For 8 crystals that contain tellurium I calculated the band gaps with GLLB-SC, running the calculations in GPAW. The table lists the results. Before these calculations, the crystal structures were relaxed with PBE. Note on the mean atomic mass: it is derived from the formula, not from the calculations.

| crystal | band gap (eV) | mean atomic mass (u) |
|---|---|---|
| ZnSnPb6Te8 (P2/m) | 0.7 | 153 |
| Tl2CdSnTe4 (I-42m) | 1.0 | 144 |
| Cd4Te3Se (P-43m) | 1.1 | 114 |
| ZnCdTe2 (P6_3mc) | 1.2 | 108 |
| SrMgTeSe (R3m) | 3.6 | 80 |
| Mg4Cd2Te3Se2S (Cm) | 2.4 | 75 |
| BeTe (wurtzite) | 3.4 | 68 |
| Ga2TeS2 (I4_1md) | 3.5 | 66 |

Crystals with a higher mean atomic mass mostly have a smaller band gap. Compare SrMgTeSe with BeTe. With 80 u against 68 u, SrMgTeSe has a higher mean atomic mass, yet its band gap of 3.6 eV is larger than the 3.4 eV of BeTe. The 4 crystals that contain cadmium have a mean band gap of 1.4 eV, the others one of 2.8 eV.